Below are 10 crystals that contain aluminium with their density and volume per atom. The values were calculated with PBEsol, using VASP. Unlike the other columns, the mean atomic mass follows directly from the formula.

```
crystal,structure,density (g/cm³),mean atomic mass (u),volume per atom (Å³)
Al2GaInN4,P3m1,5.144,36.8,11.89
LaYAl2O6,P2_1/c,4.805,37.8,13.05
Al2Cu,I4/mmm,4.556,39.2,14.28
Ca2AlBiO6,Fm-3m,5.681,41.2,12.04
HfAl8Co4,I4/mmm,6.002,48.5,13.41
AlGa2InP3N,Pm,4.298,48.5,18.75
AlCo3,Cu3Au type,7.715,50.9,10.96
Al8Co3Ru5,Pmmm,7.441,56.1,12.53
Ta5AlC6,P-3m1,12.900,83.6,10.77
YAlRh3,cubic perovskite,7.991,84.9,17.65
```

There is a tendency for the mean atomic mass to be higher in crystals whose density is higher. An exception is Al2GaInN4: its density is higher than that of AlGa2InP3N (5.144 g/cm³ against 4.298 g/cm³), yet its mean atomic mass is lower (36.8 u against 48.5 u). AlGa2InP3N is less dense than Al2GaInN4 because its volume per atom is larger, 18.75 Å³ against 11.89 Å³. This holds although its atoms are heavier, as density is mean atomic mass over volume per atom. The density is highest for Ta5AlC6 (12.900 g/cm³) and lowest for AlGa2InP3N (4.298 g/cm³).

Some of these crystals exist only on paper, and calculations like these do not tell whether all of them can be made.